**Data on crystals of the WC type: net spin moment per atom, degree of spin polarisation near the Fermi level and Fermi velocity**

This table gives net spin moment per atom, degree of spin polarisation near the Fermi level and Fermi velocity for 7 crystals of the WC type. They were computed in VASP at the LAK level. Geometries were taken from a prior relaxation with PBE.

| crystal | net moment per atom (μB) | degree of spin polarisation (%) | mean Fermi velocity (×10⁵ m/s) |
|---|---|---|---|
| CoCu | 0.902 | 37.57 | 5.77 |
| CoRh | 1.423 | 50.27 | 4.72 |
| NiPt | 0.629 | 64.97 | 3.86 |
| CoPd | 1.151 | 75.60 | 3.37 |
| NiPd | 0.597 | 76.37 | 3.03 |
| NiAu | 0.332 | 81.40 | 2.36 |
| TbTe | 3.343 | 83.29 | 0.52 |

Here the degree of spin polarisation near the Fermi level shows no consistent relation to the net spin moment per atom. Splitting the table gives a mean net spin moment per atom of 0.519 μB for the 3 crystals that contain nickel and 1.705 μB for all others. At 3.343 μB, the net spin moment per atom of TbTe is the largest in the table. The smallest is that of NiAu, at 0.332 μB.